For 14 hydrogen interstitials, I calculated the defect formation energy and maximum shift of a host atom with PET-OMat-S in UPET. The results are in the table below.

| crystal | crystal structure | defect | defect formation energy (eV) | max. shift of a host atom (Å) |
|---|---|---|---|---|
| SiO2 | P4_2/mnm | H interstitial, cell of 25 atoms | 2.76 | 0.179 |
| SiC | wurtzite | H interstitial, cell of 49 atoms | 2.65 | 0.042 |
| K6Si2O7 | P2_1/c | H interstitial, cell of 31 atoms | 1.48 | 0.330 |
| HfN | rock salt | H interstitial, cell of 33 atoms | 1.36 | 0.142 |
| Al2Ga3AsP4 | Cm | H interstitial, cell of 31 atoms | 1.27 | 0.564 |
| Si5Ge3 | Amm2 | H interstitial, cell of 33 atoms | 1.23 | 0.501 |
| Zr4HfC2N3 | R3m | H interstitial, cell of 31 atoms | 1.12 | 0.096 |
| RbKH2 | R-3m | H interstitial, cell of 29 atoms | 1.01 | 0.970 |
| W3Mo2 | I4/mmm | H interstitial, cell of 26 atoms | 0.53 | 0.062 |
| InN | wurtzite | H interstitial, cell of 37 atoms | 0.52 | 0.673 |
| Ga13C2 | R-3m | H interstitial, cell of 31 atoms | 0.40 | 1.429 |
| Zr3AlIn2 | P4/mmm | H interstitial, cell of 25 atoms | -0.12 | 0.120 |
| Ti | P6/mmm | H interstitial, cell of 37 atoms | -0.51 | 0.081 |
| Hf8C5 | R-3m | H interstitial, cell of 27 atoms | -0.71 | 0.019 |

I see no clear relation between the maximum shift of a host atom and the defect formation energy in this table. Taking separately the 3 crystals that contain hafnium, I find a mean maximum shift of a host atom of 0.086 Å, compared with 0.450 Å for the other crystals.

The defects in question are neutral. In computing their energies, atoms are taken to be exchanged with the pure elements.